For this numerical experiment the formation energy, density and mean nearest-neighbour distance of 6 crystals that contain selenium were calculated with PET-OMat-S+D3(BJ), using UPET, and the results are collected in the following table. Unlike the other columns, the mean atomic mass was not calculated but derived from the formula of each crystal.

| crystal | mean atomic mass (u) | formation energy (eV/atom) | density (g/cm³) | mean nearest-neighbour distance (Å) |
|---|---|---|---|---|
| Se2C (rutile) | 56.7 | 0.74 | 3.14 | 1.705 |
| Al2SeS (P3m1) | 41.2 | -0.77 | 3.00 | 2.384 |
| Cu2Ag4AsPSe8 (C2) | 81.0 | -0.04 | 5.77 | 2.398 |
| Ga8Se5S3 (P3m1) | 65.6 | -0.61 | 4.67 | 2.426 |
| ZrHf3Se8 (C2/m) | 104.9 | -1.34 | 7.17 | 2.670 |
| Sb4Te3Se3 (P2/m) | 110.7 | -0.19 | 6.33 | 2.890 |

The calculated mean nearest-neighbour distance reaches its largest value for Sb4Te3Se3, namely 2.890 Å, and its smallest for Se2C, namely 1.705 Å. On the whole, the mean atomic mass is higher where the mean nearest-neighbour distance is larger, even if not every pair of crystals follows this pattern. An exception to the trend appears when Al2SeS is compared with Se2C. The mean nearest-neighbour distance of Al2SeS, 2.384 Å, is larger than that of Se2C, 1.705 Å, and still its mean atomic mass is lower, 41.2 u against 56.7 u. Although the mean nearest-neighbour distance is almost identical for Al2SeS (2.384 Å) and Cu2Ag4AsPSe8 (2.398 Å), their mean atomic mass differs markedly, at 41.2 u against 81.0 u.